**Calculated minimum optical phonon frequency, Debye temperature and Poisson's ratio for crystals of space group Cm**

Below are 13 crystals of space group Cm. For each, the minimum optical phonon frequency, Debye temperature and Poisson's ratio were calculated with PET-OMat-S, using UPET.

| crystal | min. optical phonon at Γ (cm⁻¹) | elastic Debye temperature (K) | Poisson's ratio |
|---|---|---|---|
| Si3Ge3Sn2C2 | 64 | 399.0 | 0.25 |
| GaInAsN | 49 | 314.7 | 0.30 |
| Ge2SnPb | 24 | 195.6 | 0.27 |
| GeSn6C | 24 | 190.2 | 0.32 |
| Fe3CoNi3 | 141 | 408.6 | 0.32 |
| YAlIn2N4 | 89 | 414.5 | 0.32 |
| Zr2TaCo3 | 43 | 232.0 | 0.41 |
| YSc2In3N6 | 97 | 537.5 | 0.26 |
| Al2Ga2PN3 | 112 | 595.4 | 0.26 |
| Al3Cu3Ru4 | 63 | 372.6 | 0.35 |
| Ni3SiSn3 | 80 | 303.8 | 0.32 |
| TaNb2AsP2 | 106 | 453.4 | 0.26 |
| Ta3SbN4O4 | 77 | 421.8 | 0.35 |

We may divide the table into two groups. The 3 crystals that contain germanium have a mean minimum optical phonon frequency of 37 cm⁻¹. The others have one of 86 cm⁻¹. A trend is visible. Crystals with a higher minimum optical phonon frequency mostly show a higher Debye temperature. Not every pair follows this. Fe3CoNi3 has a minimum optical phonon frequency of 141 cm⁻¹, and YSc2In3N6 one of 97 cm⁻¹. The Debye temperature of Fe3CoNi3 is lower, however, at 408.6 K compared with 537.5 K.